Below are 12 films with (11-20) faces with their ionisation energy, minimum direct gap and electron affinity. The values come from optB88-vdW calculations in CP2K 2026.2. Structural relaxation had been carried out beforehand with r2SCAN.

| crystal | crystal structure | film | ionisation energy (eV) | minimum direct gap (eV) | electron affinity (eV) |
|---|---|---|---|---|---|
| NaSbO3(11-20) | R-3 | 8.0 Å | 7.2 | 1.9 | 5.22 |
| ZnHgSeS(11-20) | P3m1 | 4.1 Å | 6.2 | 2.0 | 4.13 |
| Al3In2P5(11-20) | R3m | 8.0 Å | 5.7 | 1.7 | 4.24 |
| Al2GaAsP2(11-20) | P3m1 | 5.9 Å | 5.7 | 0.6 | 5.11 |
| ZnCd4Te5(11-20) | R3m | 6.8 Å | 5.4 | 1.6 | 3.77 |
| GaCuO2(11-20) | R-3m | 5.9 Å | 5.0 | 0.6 | 4.42 |
| TaSiC2(11-20) | R3m | 6.4 Å | 4.5 | 0.4 | 4.32 |
| InBP2(11-20) | R3m | 5.4 Å | 4.4 | 0.4 | 4.27 |
| Sr2Au2AsP(11-20) | P-6m2 | 4.4 Å | 3.9 | 0.7 | 3.21 |
| Sc3AlN4(11-20) | R-3m | 7.7 Å | 3.7 | 0.3 | 3.38 |
| BaAgAs(11-20) | P6_3/mmc | 4.5 Å | 3.6 | 0.7 | 2.84 |
| Cs2O(11-20) | R-3m | 10.3 Å | 2.5 | 0.8 | 1.81 |

The ionisation energy and the electron affinity tend to rise together. The tendency does not hold for ZnHgSeS(11-20) and GaCuO2(11-20). Although ZnHgSeS(11-20) has the higher ionisation energy of the two (6.2 eV, 5.0 eV), its electron affinity of 4.13 eV is smaller than the 4.42 eV of GaCuO2(11-20). The highest ionisation energy belongs to NaSbO3(11-20) (7.2 eV) and the lowest to Cs2O(11-20) (2.5 eV).